**A comparison of minimum direct gap, mean nearest-neighbour distance and effective electron mass in crystals of three elements**

The table gives calculated values of the minimum direct gap, mean nearest-neighbour distance and effective electron mass for 6 crystals of three elements. The calculations were done in CP2K with LDA. Unlike the other columns, the mean atomic mass was not calculated in the runs but simply worked out from the formula.

```
crystal	structure	minimum direct gap (eV)	mean nearest-neighbour distance (Å)	mean atomic mass (u)	electron mass (mₑ)
ScSbTe3	P3m1	0.9	2.8154	110	1.6
TiHgO3	Imma	1.4	1.9953	59	0.4
Na4SeS	P4/mmm	2.1	2.8068	34	0.2
InB2N3	P6_3/mcm	2.3	1.5534	30	0.3
MgCdCl4	P2/c	3.7	2.5271	46	0.4
Na5BrCl4	R-3m	4.1	2.7707	34	0.4
```

The effective electron mass and the mean atomic mass seem to follow each other: in most cases, a crystal with a larger effective electron mass also has a higher mean atomic mass. InB2N3 departs from this tendency: its effective electron mass is larger than that of Na4SeS (0.3 mₑ against 0.2 mₑ), yet its mean atomic mass is lower (30 u against 34 u).